For 6 crystals of space group P-6m2 that contain platinum, we calculated the density, elastic constant C11, elastic constant C12 and elastic constant C13 using EAM as implemented in LAMMPS, and the results are collected here.

```
crystal	density (g/cm³)	C11 (GPa)	C12 (GPa)	C13 (GPa)
AgAu2Pt	17.5	207	139.77	108.66
Co6NiPt	11.1	269	164.99	136.78
NiCu6Pt	11.3	241	124.32	76.04
Au2PdPt	18.1	248	175.22	148.41
PdPt5	19.8	385	242.32	193.27
FePt9	20.5	384	247.85	193.78
```

At the two ends of the density range sit FePt9, with 20.5 g/cm³, and Co6NiPt, with 11.1 g/cm³. The elastic constant C13 and the density broadly rise together: where the elastic constant C13 is higher, the density is mostly higher. The trend does not hold for Co6NiPt and AgAu2Pt. Although Co6NiPt has the higher elastic constant C13 (136.78 GPa versus 108.66 GPa), its density of 11.1 g/cm³ is lower than the 17.5 g/cm³ of AgAu2Pt.